The table below lists the minimum direct gap and ionisation energy of 10 sheets that contain magnesium, all of which I calculated with HSE06@PBE in GPAW 26.7.0. The crystal structures used here had already been relaxed with PBEsol.

| crystal | minimum direct gap (eV) | ionisation energy (eV) |
|---|---|---|
| MgIn2Se4 | 1.7 | 5.842 |
| MgAl2S4 | 3.3 | 6.025 |
| Mg2SnBr6 | 4.0 | 6.710 |
| Mg2H2O3 | 4.2 | 5.114 |
| Mg2GeBr6 | 4.3 | 6.912 |
| Mg2PbBr6 | 4.6 | 7.298 |
| MgI2 | 5.1 | 6.944 |
| MgCdCl4 | 5.8 | 8.830 |
| MgBr2 | 6.1 | 8.133 |
| MgCl2 | 7.5 | 9.201 |

There is a rough trend in the table. The crystals with a larger minimum direct gap usually also have a higher ionisation energy. An example that breaks the pattern is Mg2H2O3 compared with MgAl2S4. Its minimum direct gap (4.2 eV) is larger than that of MgAl2S4 (3.3 eV), and still its ionisation energy (5.114 eV) is lower than the 6.025 eV of MgAl2S4. I found the largest minimum direct gap for MgCl2, at 7.5 eV, while the smallest belongs to MgIn2Se4, at 1.7 eV.